For 7 crystals of the Cu3Au type the table gives net spin moment per atom, degree of spin polarisation near the Fermi level and maximum zone-centre phonon frequency without LO shift, each value calculated at the r2SCAN level with VASP 6.6.1.

| crystal | net moment per atom (μB) | degree of spin polarisation (%) | max. phonon at Γ, no LO shift (cm⁻¹) |
|---|---|---|---|
| FeAu3 | 0.80 | 75.0 | 158.36 |
| Fe3Ge | 1.96 | 6.7 | 297.12 |
| Ni3Pd | 0.67 | 77.8 | 273.54 |
| Fe3Sn | 1.98 | 16.2 | 266.30 |
| Fe3Si | 1.88 | 1.1 | 356.27 |
| CrIr3 | 0.36 | 38.8 | 193.46 |
| CrAl3 | 0.73 | 1.2 | 362.95 |

Looking across the table, a higher maximum zone-centre phonon frequency without LO shift tends to come with a lower degree of spin polarisation near the Fermi level. Compare Ni3Pd with CrIr3. The maximum zone-centre phonon frequency without LO shift is higher for Ni3Pd (273.54 cm⁻¹ against 193.46 cm⁻¹), but the degree of spin polarisation near the Fermi level of Ni3Pd is higher (77.8 % against 38.8 %). In Fe3Si 356.27 cm⁻¹, Fe3Ge 297.12 cm⁻¹, Fe3Sn 266.30 cm⁻¹, one element steps down its group while the rest stay put, and each step lowers the maximum zone-centre phonon frequency without LO shift.